Calculations with PBEsol in the unnamed code gave the elastic constant C11, basal-plane Drude plasma energy and shear modulus of the 10 crystals that contain indium shown below.

| crystal | C11 (GPa) | basal-plane Drude plasma energy (eV) | shear modulus (GPa) |
|---|---|---|---|
| InAg5 (R32) | 156.2 | 7.155 | 29.11 |
| InAu2Pd (P4/mmm) | 181.8 | 6.847 | 30.26 |
| InCu2Au (P3m1) | 142.8 | 6.337 | 24.86 |
| In2Ir (P4/mmm) | 178.6 | 4.904 | 47.06 |
| In2Rh (P4/mmm) | 192.7 | 6.682 | 48.16 |
| In2Ni3Sn (P-6m2) | 201.3 | 3.066 | 58.84 |
| V2In (I4/mmm) | 249.2 | 4.762 | 91.11 |
| InCuAu2 (P4/mmm) | 168.2 | 8.280 | 26.15 |
| In2Ni3Pd (P-6m2) | 204.6 | 3.894 | 44.69 |
| In2Co (P4/mmm) | 185.9 | 5.598 | 53.19 |

Of all entries, InCuAu2 has the highest basal-plane Drude plasma energy, at 8.280 eV. In2Ni3Sn has the lowest, at 3.066 eV. Crystals with a higher elastic constant C11 tend to have a lower basal-plane Drude plasma energy. Compare In2Rh and In2Ir. The elastic constant C11 is higher for In2Rh (192.7 GPa) than for In2Ir (178.6 GPa), while the basal-plane Drude plasma energy is higher for In2Rh (6.682 eV) than for In2Ir (4.904 eV). The same holds for InAu2Pd relative to InCu2Au. At 181.8 GPa, its elastic constant C11 is higher than the 142.8 GPa of InCu2Au, yet its basal-plane Drude plasma energy, 6.847 eV, is higher than the 6.337 eV of InCu2Au. For the 3 entries that contain gold, the mean basal-plane Drude plasma energy comes to 7.155 eV. For the rest it is 5.152 eV.